Calculated elastic constant C33, transverse speed of sound and longitudinal speed of sound for crystals of space group P-3m1

Scope: 19 crystals of space group P-3m1. Quantities: elastic constant C33, transverse speed of sound and longitudinal speed of sound. All were calculated with r2SCAN in the unnamed code.

| crystal | C33 (GPa) | transverse speed of sound (km/s) | longitudinal speed of sound (km/s) |
|---|---|---|---|
| BaCd2Sb2 | 66 | 1.8 | 3.297 |
| CuAgSn2 | 121 | 1.9 | 3.753 |
| K3NaTe2O8 | 89 | 2.1 | 3.814 |
| Mg3Sb2 | 86 | 2.2 | 4.223 |
| SiSn5 | 98 | 2.3 | 4.026 |
| Sn3SeS2 | 83 | 2.4 | 4.269 |
| AlCu2Pt | 304 | 2.5 | 4.915 |
| Nb4W5 | 361 | 2.5 | 5.111 |
| Na2PdC2 | 359 | 2.6 | 4.883 |
| Ru2W | 535 | 2.6 | 5.492 |
| K3NaS2O8 | 84 | 2.9 | 5.049 |
| LaLuAl2O6 | 287 | 3.3 | 6.535 |
| SiGe5 | 172 | 3.5 | 5.636 |
| Hf2TaC2N | 522 | 3.8 | 6.358 |
| Nb4Al2CN | 336 | 4.2 | 7.340 |
| Zr4Al2CN | 240 | 4.2 | 7.024 |
| Sr3Ti2RuO9 | 328 | 4.4 | 7.753 |
| TiNbN2 | 661 | 4.9 | 8.758 |
| ZrTiC2 | 465 | 5.4 | 8.983 |

- Sorting by elastic constant C33 roughly sorts by longitudinal speed of sound too. A higher elastic constant C33 mostly means a higher longitudinal speed of sound.
- Ru2W and Sr3Ti2RuO9 do not fit. With 535 GPa against 328 GPa, Ru2W has the higher elastic constant C33. Its longitudinal speed of sound, 5.492 km/s, is nonetheless lower than that of Sr3Ti2RuO9, 7.753 km/s.
- Nb4W5 and Zr4Al2CN are another exception. Nb4W5 has the higher elastic constant C33 (361 GPa against 240 GPa), but its longitudinal speed of sound is lower (5.111 km/s against 7.024 km/s).
- TiNbN2 has the highest elastic constant C33 in the table, at 661 GPa. BaCd2Sb2 has the lowest, at 66 GPa.